# A table of volume per atom, Poisson's ratio and shear modulus for elemental crystals

Below you will find 10 elemental crystals. Their volume per atom, Poisson's ratio and shear modulus were calculated with MACE-MPA-0, and MACE was the program used.

| crystal | structure | volume per atom (Å³) | Poisson's ratio | shear modulus (GPa) |
|---|---|---|---|---|
| La | fcc | 36.81 | 0.2103 | 17 |
| Na | bcc | 36.62 | 0.3413 | 3 |
| In | fcc | 27.21 | 0.4458 | 3 |
| Hf | P6/mmm | 22.28 | 0.2812 | 67 |
| Ta | bcc | 18.27 | 0.4200 | 34 |
| Al | fcc | 16.47 | 0.3484 | 28 |
| Mo | bcc | 15.65 | 0.3407 | 109 |
| Fe | bcc | 11.90 | 0.2917 | 99 |
| Mn | bcc | 10.99 | 0.2254 | 77 |
| Fe | fcc | 10.30 | 0.0733 | 76 |

One trend stands out: when the shear modulus is higher, the volume per atom is in most cases smaller. Looking closely, Mo and Fe (fcc) do not fit the pattern. The shear modulus is 109 GPa for Mo and 76 GPa for Fe (fcc), while the volume per atom is 15.65 Å³ for Mo and 10.30 Å³ for Fe (fcc), so the volume per atom of Mo is larger.